### Energy above the bulk and density of states near the Fermi level for sheets that contain copper

For 11 sheets that contain copper, the energy above the bulk and density of states near the Fermi level were calculated in VASP with PBE+D3(BJ). The results are tabulated here.

```
crystal,form,energy above the bulk (J/m²),DOS within 0.2 eV of the Fermi level (states/eV per atom)
CuSn3O4,single layer,0.427,0.100
GaCuSb2Se5,2 layers,0.437,0.204
ZnCuAsBr,2 layers,0.329,0.250
CuTe,single layer,0.568,0.316
Al2CuS4,single layer,0.799,0.351
Mg3CuCl8,single layer,0.206,0.398
Cu2TeSe,2 layers,0.616,0.405
GaCuTeS,2 layers,0.202,0.473
AlCuAsI,single layer,0.603,0.638
CuBr2,2 layers,0.295,0.680
ScCuAsCl,single layer,0.402,0.989
```

- CuSn3O4 sits at the bottom in density of states near the Fermi level with 0.100 states/eV per atom. ScCuAsCl sits at the top with 0.989 states/eV per atom.
- Across these crystals, the density of states near the Fermi level does not follow the energy above the bulk in any clear way.
- Averaged over the 3 crystals that contain arsenic, the density of states near the Fermi level is 0.626 states/eV per atom. Averaged over the others, it is 0.366 states/eV per atom.